The table lists gap between filled and empty levels, distance to the site's neighbours and change in volume per atom for 15 point defects in crystals that contain zinc, all calculated with HISS in the unnamed plane-wave code.

| crystal | crystal structure | defect | gap between filled and empty levels (eV) | mean distance to neighbours (Å) | change in volume (%) |
|---|---|---|---|---|---|
| ZnGa2S4 | P-42m | Cd-doped, cell of 28 atoms | 3.7 | 2.49 | 2.19 |
| Zn2Sn2SbAs3 | C2 | Hg-doped, cell of 32 atoms | 0.7 | 2.65 | 1.33 |
| ZnS | P6_3mc | Sn-doped, cell of 32 atoms | 2.0 | 2.68 | 3.31 |
| ZnTe | zinc blende | Mo-doped, cell of 32 atoms | 2.2 | 2.68 | 0.48 |
| Zn3Cd2Se4S | R3m | Mg-doped, cell of 40 atoms | 2.3 | 2.48 | -0.51 |
| ZnCuAgSnTe4 | I-4 | Ti-doped, cell of 32 atoms | 1.1 | 2.62 | -1.01 |
| ZnAl2O4 | spinel | Ga-doped, cell of 56 atoms | 7.1 | 1.96 | 0.58 |
| ZnGeSb2 | I-42d | Cd-doped, cell of 32 atoms | 0.8 | 2.75 | 1.25 |
| Zn3Hg2Se5 | R3m | Cd-doped, cell of 30 atoms | 1.1 | 2.64 | 1.47 |
| ZnGeAs2 | I-42d | Sn-doped, cell of 32 atoms | 1.4 | 2.57 | 1.50 |
| ZnSnAs2 | I-42d | Si-doped, cell of 32 atoms | 1.3 | 2.39 | -1.94 |
| ZnWO4 | P2/c | Mo-doped, cell of 24 atoms | 5.0 | 1.92 | -0.10 |
| TiZnO3 | R-3 | Cd-doped, cell of 40 atoms | 5.6 | 2.25 | 1.81 |
| Cu2ZnSnSe4 | I-42m | Pb-doped, cell of 40 atoms | 0.9 | 2.62 | 0.44 |
| Cu2ZnSnS4 | I-4 | Te-doped, cell of 32 atoms | 1.3 | 2.55 | 1.13 |

In most pairs of crystals, the one with the larger distance to the site's neighbours had the smaller gap between filled and empty levels. Against this tendency, Sn-doped ZnS had a larger distance to the site's neighbours than Ti-doped ZnCuAgSnTe4 (2.68 Å and 2.62 Å) but a larger gap between filled and empty levels (2.0 eV and 1.1 eV). The 3 crystals that contain oxygen had a mean distance to the site's neighbours of 2.04 Å, the others one of 2.59 Å.